### Crystals that contain aluminium: elastic constant C13, shear modulus and bulk modulus

For 15 crystals that contain aluminium, the elastic constant C13, shear modulus and bulk modulus were calculated with PBEsol+D3(BJ) using SIESTA 5.4.2, and the results are given below.

\begin{tabular}{lrrrr}
\hline
crystal & structure & C13 (GPa) & shear modulus (GPa) & bulk modulus (GPa) \\
\hline
Al2SeS & R3m & 14 & 23 & 38.19 \\
Al2SbAs & R3m & 35 & 33 & 64.43 \\
AlHgAsSe & R3m & 48 & 24 & 66.94 \\
AlInAs2 & P3m1 & 37 & 31 & 67.54 \\
ZnAlAsSe & R3m & 40 & 32 & 69.75 \\
AlIn5P6 & P3m1 & 41 & 33 & 72.62 \\
AlGa2As3 & P3m1 & 38 & 42 & 74.34 \\
AlInP2 & P3m1 & 43 & 37 & 78.33 \\
Al5As2P3 & I-4m2 & 64 & 43 & 82.79 \\
Al3P2N & P3m1 & 61 & 49 & 104.38 \\
AlGaPN & R3m & 71 & 57 & 114.85 \\
Al2PN & P3m1 & 68 & 54 & 116.98 \\
InAlN2 & P3m1 & 98 & 74 & 162.56 \\
LuAl3O6 & R3 & 105 & 113 & 201.96 \\
Al2O3 & R-3c & 122 & 159 & 242.75 \\
\hline
\end{tabular}

Crystals with a higher elastic constant C13 mostly have a higher bulk modulus as well. AlHgAsSe goes against this tendency: its elastic constant C13 is higher than that of AlGa2As3 (48 GPa against 38 GPa), yet its bulk modulus is lower (66.94 GPa against 74.34 GPa). Al2O3 has the highest elastic constant C13 in the table, 122 GPa, and Al2SeS has the lowest, 14 GPa. Taking the 3 crystals that contain selenium separately, their mean elastic constant C13 is 34 GPa, compared with 65 GPa for the remaining crystals.